This table holds 9 crystals that contain aluminium. Its columns give the mean nearest-neighbour distance, effective electron mass and formation energy. All values came from PBE calculations in GPAW 26.7.0.

| crystal | mean nearest-neighbour distance (Å) | electron mass (mₑ) | formation energy (eV/atom) |
|---|---|---|---|
| YAl3B2N6 (P3m1) | 1.77 | 1.6 | -0.80 |
| ScAl2GaO6 (R3) | 1.92 | 0.4 | -2.77 |
| Al2O3 (R-3c) | 1.88 | 0.4 | -2.95 |
| AlP (wurtzite) | 2.38 | 0.3 | -0.63 |
| AlGa3H12 (R-3m) | 1.75 | 0.3 | 0.21 |
| Al4As3P (P-43m) | 2.44 | 0.3 | -0.52 |
| AlGaS3 (R3c) | 2.41 | 0.2 | -0.78 |
| AlAuAsI (R3m) | 2.51 | 0.1 | -0.27 |
| AlGa2As2P (P3m1) | 2.45 | 0.1 | -0.43 |

A larger effective electron mass generally went with a lower formation energy. This was a tendency, not a strict rule. The tendency failed for AlGa3H12 and AlGaS3. AlGa3H12 had a larger effective electron mass (0.3 mₑ against 0.2 mₑ). But its formation energy of 0.21 eV/atom was higher than the -0.78 eV/atom of AlGaS3. The formation energy ranged from -2.95 eV/atom for Al2O3 to 0.21 eV/atom for AlGa3H12.

A calculation of this kind says nothing on whether a crystal can be made. Some of these are known only on paper.